Using GPAW and r2SCAN+D3(BJ), the band gaps were calculated for 8 crystals of space group Cmc2_1. The results are tabulated below. The mean atomic mass is not a calculated result but follows directly from the chemical formula.

```
crystal,band gap (eV),mean atomic mass (u)
H2O,6.19,6.0
AlHO2,6.24,15.0
HCl,6.48,18.2
SiP,1.40,29.5
SiS,0.25,30.1
HgCl2,3.05,90.5
ZrGeTe4,0.47,112.4
In2Te5,0.97,123.9
```

There is a general tendency for the band gap to decrease as the mean atomic mass increases, with some departures from it. HCl and H2O run counter to this tendency. HCl has the higher mean atomic mass of the two, 18.2 u against 6.0 u, but a larger band gap, 6.48 eV against 6.19 eV. The band gap is largest for HCl and smallest for SiS, with values of 6.48 eV and 0.25 eV respectively.